# Progress table: outward shift of the neighbours, maximum shift of a host atom and maximum gap near the Fermi level of point defects in crystals that contain boron

Below are the outward shift of the neighbours, maximum shift of a host atom and maximum gap near the Fermi level for 14 point defects in crystals that contain boron. I obtained every value from PBE calculations run in GPAW.

<table>
<tr><th>crystal</th><th>crystal structure</th><th>defect</th><th>mean outward shift of neighbours (Å)</th><th>max. shift of a host atom (Å)</th><th>max. gap near the Fermi level (eV)</th></tr>
<tr><td>BPO4</td><td>I-4</td><td>B vacancy, cell of 29 atoms</td><td>0.130</td><td>0.199</td><td>6.0</td></tr>
<tr><td>BP</td><td>–</td><td>B-on-P antisite, sheet, cell of 32 atoms</td><td>-0.127</td><td>0.127</td><td>0.6</td></tr>
<tr><td>YScB2O6</td><td>R-3</td><td>Y vacancy, cell of 39 atoms</td><td>0.153</td><td>0.156</td><td>4.1</td></tr>
<tr><td>BaZnBO3F</td><td>P-6</td><td>F vacancy, cell of 27 atoms</td><td>-0.541</td><td>0.541</td><td>1.9</td></tr>
<tr><td>B2PN</td><td>P3m1</td><td>P-on-N antisite, cell of 36 atoms</td><td>0.235</td><td>0.257</td><td>0.4</td></tr>
<tr><td>BAs</td><td>I-4m2</td><td>B-on-As antisite, −0.8% biaxial strain in the (001) plane, cell of 32 atoms</td><td>-0.252</td><td>0.252</td><td>1.1</td></tr>
<tr><td>B6As</td><td>R-3m</td><td>B-on-As antisite, cell of 28 atoms</td><td>-0.125</td><td>0.239</td><td>2.6</td></tr>
<tr><td>GaB2As3</td><td>Imm2</td><td>B vacancy, cell of 29 atoms</td><td>-0.068</td><td>0.261</td><td>0.4</td></tr>
<tr><td>AlB2N3</td><td>Cm</td><td>N vacancy (next to 2 B), cell of 29 atoms</td><td>0.136</td><td>0.448</td><td>0.7</td></tr>
<tr><td>B6P</td><td>R-3m</td><td>B vacancy (next to 6 B), cell of 27 atoms</td><td>0.038</td><td>0.248</td><td>0.8</td></tr>
<tr><td>AlB4P5</td><td>Cm</td><td>B vacancy (site 3 of 4), cell of 29 atoms</td><td>-0.043</td><td>0.192</td><td>0.6</td></tr>
<tr><td>CaPbB4C4</td><td>I422</td><td>Pb-on-Ca antisite, cell of 40 atoms</td><td>0.053</td><td>0.079</td><td>0.3</td></tr>
<tr><td>AlBP2</td><td>Pm</td><td>P-on-Al antisite (site 3 of 3), cell of 24 atoms</td><td>0.048</td><td>0.204</td><td>0.2</td></tr>
<tr><td>AlB5N6</td><td>P31m</td><td>N vacancy (site 1 of 3), cell of 35 atoms</td><td>0.095</td><td>0.390</td><td>2.2</td></tr>
</table>

I find the largest maximum shift of a host atom for the F vacancy in BaZnBO3F, at 0.541 Å, and the smallest maximum shift of a host atom for the Pb-on-Ca antisite in CaPbB4C4, at 0.079 Å. I see no clear relation between maximum shift of a host atom and maximum gap near the Fermi level in this table. The mean maximum shift of a host atom differs between the two groups, at 0.365 Å for the 3 crystals that contain nitrogen and 0.227 Å for all others.